## Crystals that contain barium: net spin moments per atom

For 16 crystals that contain barium, I calculated net spin moments per atom with r2SCAN in VASP 6.6.1, and the table collects them. The crystal structures had been relaxed with PBE+U before these calculations. Unlike the other columns, the mean atomic mass follows from the formula alone.

```
crystal	structure	mean atomic mass (u)	net moment per atom (μB)
Ba4TiV2O10	I4/mmm	50.5	0.118
Ba2LaMnO5	P2_1	60.9	0.444
BaMnCrO4	Pmn2_1	44.0	0.000
Ba2CoMoO6	Fm-3m	52.6	0.000
BaMn2Sb2O7	C2	50.2	0.667
BaFeCoF7	C2	38.5	0.000
Ba2CrO3F	P4/nmm	56.2	0.429
Ba2VSi2O8	P4bm	39.2	0.077
Ba3MnRe2O9	P6_3/mmc	65.6	0.000
Ba5VSn4O15	Cmmm	58.1	0.040
Ba2Sr2Mn2O7	P2_1/c	51.7	0.000
Ba4Zr3MnO12	P4/mmm	53.5	0.173
Ba2VRhO6	Fm-3m	52.5	0.000
BaLa3Cr4O12	Pm	47.7	0.000
BaCoP2O7	P-1	33.7	0.273
BaCr2Al2O7	Cmcm	33.9	0.500
```

For these crystals, knowing the net spin moment per atom tells you little about the mean atomic mass.